**Table of gap between filled and empty levels, change in volume per atom and distance to the site's neighbours for point defects in crystals that contain oxygen**

For 10 point defects in crystals that contain oxygen I computed gap between filled and empty levels, change in volume per atom and distance to the site's neighbours at the PBEsol level in the unnamed code. The table gives the values.

| crystal | crystal structure | defect | gap between filled and empty levels (eV) | change in volume (%) | mean distance to neighbours (Å) |
|---|---|---|---|---|---|
| WO3 | P6/mmm | 5.56% Si | 0.000 | 0.84 | 1.793 |
| Os3Sn15O14 | Cm | N-doped, cell of 32 atoms | 0.000 | 0.06 | 2.035 |
| SrTaNO2 | C2/m | La-doped, cell of 40 atoms | 0.000 | -0.25 | 2.806 |
| Mg2SiO4 | spinel | In-doped, cell of 56 atoms | 0.000 | 2.49 | 2.248 |
| ScZn3AlO6 | R3m | In-doped, cell of 44 atoms | 0.000 | 1.84 | 2.100 |
| BiSeO | I4/mmm | S-doped, cell of 30 atoms | 0.301 | -0.81 | 2.230 |
| CaGe2O5 | Pbam | P-doped, cell of 32 atoms | 0.367 | 4.89 | 2.229 |
| Ag3SO4F | P-43m | Na-doped, cell of 36 atoms | 0.704 | -0.46 | 2.392 |
| ScVO4 | I4_1/a | Mn-doped, cell of 24 atoms | 0.989 | -0.35 | 1.700 |
| SrAl4O7 | C2/c | Se-doped, cell of 24 atoms | 3.156 | 4.62 | 2.380 |

In this table, knowing the gap between filled and empty levels of a crystal tells me little about its distance to the site's neighbours.